The table below lists the densities of states at the Fermi level of 7 crystals of three elements, as calculated with PBEsol in VASP. Before these calculations, the structures were relaxed with PBE. The mean atomic mass follows from the formula of each crystal and is not among the calculated results.

```
crystal           DOS at the Fermi level (states/eV per atom)  mean atomic mass (u)
Si2GeC (R3m)                                             0.22                  35.2
Zr5CN4 (I4/m)                                            0.27                  52.4
Ni6Si2B (P-62m)                                          0.45                  46.6
ScZn3Ag4 (Im-3m)                                         0.51                  84.1
ScCd3Ag4 (Im-3m)                                         0.51                 101.7
Mg3ScAg4 (Im-3m)                                         0.63                  68.7
Ta6Si2B (P-62m)                                          0.98                 128.1
```

By and large, mean atomic mass and density of states at the Fermi level rise together in this table, with a higher mean atomic mass usually meaning a higher density of states at the Fermi level. An exception is ScCd3Ag4: its mean atomic mass is higher than that of Mg3ScAg4 (101.7 u against 68.7 u), yet its density of states at the Fermi level is lower (0.51 states/eV per atom against 0.63 states/eV per atom).